The formation energy and mean nearest-neighbour distance of crystals that contain tellurium as calculated

Using SIESTA 5.4.2 with vdW-DF-C09, the formation energy and mean nearest-neighbour distance were calculated for 10 crystals that contain tellurium, and the table below presents them side by side. The column for mean atomic mass stands apart from the rest, because it is determined by the formula rather than obtained from the calculations.

| crystal | structure | mean atomic mass (u) | formation energy (eV/atom) | mean nearest-neighbour distance (Å) |
|---|---|---|---|---|
| Ga2TeSe | R3m | 86.50 | -0.43 | 2.5249 |
| In4Te2SeS | P3m1 | 103.19 | -0.40 | 2.7331 |
| Ga2Te5 | I4/m | 111.06 | -0.22 | 2.7362 |
| In2TeSe | P6_3mc | 109.05 | -0.38 | 2.7630 |
| GaInTe5 | I-4 | 117.51 | -0.20 | 2.7685 |
| AgInTe2 | I-42d | 119.47 | -0.14 | 2.7888 |
| In3AuSb2Te2 | P-4m2 | 130.02 | -0.03 | 2.8018 |
| Hg4SnTeSe4 | R3m | 136.46 | -0.29 | 2.8694 |
| ScSbTe2Se | R3m | 100.18 | -0.82 | 2.8790 |
| Sb2Te2Se | R3m | 115.54 | -0.18 | 2.9880 |

Crystals with a higher mean atomic mass tend to have a higher formation energy as well, although this is a tendency rather than a strict rule. Hg4SnTeSe4 and Sb2Te2Se run against this tendency. Hg4SnTeSe4 has the higher mean atomic mass (136.46 u against 115.54 u), while its formation energy of -0.29 eV/atom is lower than the -0.18 eV/atom of Sb2Te2Se. Of all the crystals in the table, In3AuSb2Te2 has the highest formation energy, at -0.03 eV/atom, whereas ScSbTe2Se has the lowest formation energy, at -0.82 eV/atom.